Gathered in the table are 16 crystals of space group Imm2, together with their transverse speed of sound and maximum zone-centre phonon frequency without LO shift as calculated with SevenNet 0.13.0 using SevenNet-0.

| crystal | transverse speed of sound (km/s) | max. phonon at Γ, no LO shift (cm⁻¹) |
|---|---|---|
| Cd2SnTe2Se | 1.57 | 109.8 |
| Ti2NbSnO8 | 3.88 | 653.4 |
| CuAuSn2 | 1.05 | 177.0 |
| Si3Ge5Sn2 | 1.90 | 337.0 |
| Si4Ge3Sn3 | 2.03 | 390.2 |
| Nb2PbS | 1.68 | 395.7 |
| TaNbP2 | 2.86 | 317.2 |
| NbCrMoN3 | 2.62 | 549.5 |
| AlGaAuSb3 | 1.18 | 292.1 |
| YScGaN3 | 3.42 | 566.8 |
| NbAlO4 | 3.14 | 929.9 |
| Al3As2P | 3.40 | 386.0 |
| TaNb3N4 | 3.10 | 509.3 |
| GaIn2Sb3 | 1.56 | 169.9 |
| Ti2Mo2CN | 3.77 | 569.9 |
| SnPb2Te2Se | 1.54 | 115.5 |

The data suggest that the maximum zone-centre phonon frequency without LO shift is generally higher in crystals whose transverse speed of sound is higher. One pair that goes against it is TaNbP2 and Nb2PbS. Although TaNbP2 has the higher transverse speed of sound, 2.86 km/s compared with 1.68 km/s, its maximum zone-centre phonon frequency without LO shift of 317.2 cm⁻¹ is lower than the 395.7 cm⁻¹ of Nb2PbS.